# Calculated electron affinity and minimum direct gap for films with (0001) faces

Calculated electron affinity and minimum direct gap are given for 7 films with (0001) faces. The calculations were done with PW91 in GPAW. A separate method, PBEsol, was used earlier to relax the structures.

```
crystal       crystal structure    film  electron affinity (eV)  minimum direct gap (eV)
AlGaO3(0001)                R-3  17.7 Å                     2.8                      3.8
SiO2(0001)               P3_221   7.3 Å                     4.5                      3.8
Si3N4(0001)              P6_3/m   4.4 Å                     4.6                      1.4
LiNbO3(0001)                R-3  18.9 Å                     3.0                      3.8
GaInO3(0001)                R-3  18.8 Å                     4.5                      1.8
In2O3(0001)                R-3c   9.7 Å                     5.1                      1.5
Ge3N4(0001)              P6_3/m   7.7 Å                     5.1                      0.9
```

On the whole, the minimum direct gap is smaller in crystals whose electron affinity is larger. The trend is not without exceptions. One exception is In2O3(0001) compared with Si3N4(0001): In2O3(0001) has the larger electron affinity of the two (5.1 eV against 4.6 eV), yet its minimum direct gap is larger (1.5 eV against 1.4 eV).